**Calculated band gaps of crystals of space group I-4m2**

Calculations with r2SCAN+D4 in VASP 6.6.1 yielded the band gaps of 9 crystals of space group I-4m2, which are listed below. The crystal structures had previously been relaxed with r2SCAN. The mean atomic mass was obtained from the formula and not from the calculations.

```json
[
  {"crystal": "Hg3Te2Se", "mean atomic mass (u)": 155.99, "band gap (eV)": 0.00},
  {"crystal": "Cd3Hg2Te4Se", "mean atomic mass (u)": 132.78, "band gap (eV)": 0.31},
  {"crystal": "AlIn2Bi2P", "mean atomic mass (u)": 117.59, "band gap (eV)": 0.00},
  {"crystal": "Ga2InBi2P", "mean atomic mass (u)": 117.20, "band gap (eV)": 0.00},
  {"crystal": "In2BBi2P", "mean atomic mass (u)": 114.90, "band gap (eV)": 0.00},
  {"crystal": "Al2InSb3", "mean atomic mass (u)": 89.01, "band gap (eV)": 1.23},
  {"crystal": "Ga2InSb2P", "mean atomic mass (u)": 88.13, "band gap (eV)": 0.23},
  {"crystal": "Ga2InAs2P", "mean atomic mass (u)": 72.51, "band gap (eV)": 0.84},
  {"crystal": "MgZn4O5", "mean atomic mass (u)": 36.58, "band gap (eV)": 1.54}
]
```

As a rule, though not without exceptions, crystals whose band gap is larger have a lower mean atomic mass. An exception is Cd3Hg2Te4Se: its band gap (0.31 eV) is larger than that of In2BBi2P (0.00 eV), yet its mean atomic mass (132.78 u) is higher than that of In2BBi2P (114.90 u). Those 3 crystals that contain bismuth show a mean band gap of 0.00 eV, whereas the others show 0.69 eV.